## A table of elastic constant C44 and lattice parameter a for crystals of space group R3 that contain oxygen

We begin with a table of 15 crystals of space group R3 that contain oxygen. It shows the elastic constant C44 and lattice parameter a of each crystal, calculated in the unnamed code with PBEsol.

| crystal | C44 (GPa) | a (Å) |
|---|---|---|
| ScAl3O6 | 116.6 | 4.92 |
| ScAl2GaO6 | 102.7 | 4.98 |
| AlGa3O6 | 92.1 | 4.94 |
| Sc2AlGaO6 | 89.8 | 5.10 |
| ScAlGaInO6 | 87.2 | 5.12 |
| ScAlGa2O6 | 87.2 | 5.02 |
| Mg2HfSiO6 | 84.2 | 5.06 |
| Li7NbO6 | 75.9 | 5.52 |
| Li2TaNbO6 | 74.5 | 5.14 |
| LaAl2GaO6 | 73.2 | 5.18 |
| AlIn3O6 | 71.5 | 5.33 |
| LaSc2GaO6 | 66.6 | 5.42 |
| Li7BiO6 | 61.2 | 5.62 |
| Cu2GeSnO6 | 52.6 | 5.11 |
| LaSc2RuO6 | 43.7 | 5.44 |

The elastic constant C44 ranges from 43.7 GPa for LaSc2RuO6 to 116.6 GPa for ScAl3O6. Broadly speaking, the elastic constant C44 decreases as the lattice parameter a increases in this set, so that a larger lattice parameter a generally means a lower elastic constant C44. The trend does not hold for Li7NbO6 and Cu2GeSnO6. Although the lattice parameter a of Li7NbO6 is larger (5.52 Å compared with 5.11 Å), its elastic constant C44 of 75.9 GPa is higher than the 52.6 GPa of Cu2GeSnO6. Of the crystals in the table, 8 contain aluminium. Their mean elastic constant C44 is 90.0 GPa, whereas the remaining crystals have a mean of 65.5 GPa.